For 12 crystals of space group P3m1 that contain lead, the mean nearest-neighbour distances were calculated with PBE in VASP 6.6.1 and are given in the table. Values of the mean atomic mass derive from the formula rather than from the calculations.

\begin{tabular}{lrr}
\hline
crystal & mean nearest-neighbour distance (Å) & mean atomic mass (u) \\
\hline
VPbSbN & 2.33 & 98 \\
Si11Pb & 2.39 & 43 \\
Si5Ge6Pb & 2.45 & 65 \\
Zn3Hg3Pb2S8 & 2.50 & 92 \\
Zn3Pb3TeS5 & 2.53 & 92 \\
SiGe2Pb & 2.54 & 95 \\
GeSn2Pb4C & 2.61 & 144 \\
Li18Si3Pb5 & 2.69 & 48 \\
ZnPbTeSe & 2.72 & 120 \\
HgPbTeSe & 2.84 & 154 \\
CdPbTeSe & 2.85 & 132 \\
SiPbBi2 & 3.02 & 163 \\
\hline
\end{tabular}

The largest mean nearest-neighbour distance in the table is found for SiPbBi2 (3.02 Å), the smallest for VPbSbN (2.33 Å). A tendency is seen for the mean atomic mass to be higher in crystals whose mean nearest-neighbour distance is larger. This does not hold for Li18Si3Pb5 and VPbSbN. The mean nearest-neighbour distance of Li18Si3Pb5 is larger, 2.69 Å against 2.33 Å, while its mean atomic mass is lower, 48 u against 98 u. The mean nearest-neighbour distance does not change monotonically in the series ZnPbTeSe 2.72 Å, CdPbTeSe 2.85 Å, HgPbTeSe 2.84 Å, although only one element is replaced down its group.